## Minimum direct gaps for a set of crystals that contain oxygen

For 9 crystals that contain oxygen, the minimum direct gaps were calculated with VASP 6.6.1 at the PBE+U level and are given in the table. The crystal structures had been relaxed with LDA before these calculations. The column of mean atomic mass is derived from the formula of each crystal rather than calculated.

\begin{tabular}{lrrr}
\hline
crystal & structure & minimum direct gap (eV) & mean atomic mass (u) \\
\hline
ZnO & wurtzite & 1.530 & 40.7 \\
SrCaTi4Sn2O12 & I4/mmm & 1.840 & 37.4 \\
SrCaTi4Pb2O12 & I4/mmm & 2.405 & 46.3 \\
Li8SiO6 & P6\_3cm & 5.008 & 12.0 \\
Sc2TiGeO6 & R3 & 1.979 & 30.6 \\
Li8TiO6 & P6\_3cm & 4.532 & 13.3 \\
Li8GeO6 & P6\_3cm & 3.951 & 14.9 \\
Ba2SrCaTi4O12 & I4/mmm & 2.313 & 39.3 \\
Li8SnO6 & P6\_3cm & 2.599 & 18.0 \\
\hline
\end{tabular}

The minimum direct gap and the mean atomic mass tend to change in opposite directions: crystals with a larger minimum direct gap mostly have a lower mean atomic mass. SrCaTi4Pb2O12 has a larger minimum direct gap than SrCaTi4Sn2O12 (2.405 eV against 1.840 eV), but its mean atomic mass is higher (46.3 u against 37.4 u). Separating the 4 crystals that contain lithium from the others gives mean minimum direct gaps of 4.022 eV and 2.013 eV, respectively.